# Crystals of three elements: elastic constant C33 and bulk modulus

The table below holds 10 crystals of three elements. Its columns give the elastic constant C33 and bulk modulus. The values come from calculations with PET-MAD-S 1.6 in UPET.

```
crystal	C33 (GPa)	bulk modulus (GPa)
In3As2P (P3m1)	107.0	58.6
ZrHf3N4 (I4/mmm)	517.8	224.7
WSiAs (P4/nmm)	341.8	168.7
GePb3C2 (P3m1)	105.0	59.0
Zr3Hf2N5 (R-3m)	341.1	214.5
Hg5SeS4 (R3m)	80.1	52.0
Hf2GeN4 (I-42d)	323.8	180.1
Cu2PdO4 (I4_1/a)	251.9	140.5
AlB4N5 (R3m)	876.3	310.8
Ta2CS (P6_3/mmc)	327.0	192.1
```

A higher elastic constant C33 usually means a higher bulk modulus in this table. The link is a tendency, not an exact one. An exception appears with WSiAs and Ta2CS. Of the two, WSiAs has the higher elastic constant C33: 341.8 GPa versus 327.0 GPa. Its bulk modulus, however, is lower: 168.7 GPa versus 192.1 GPa.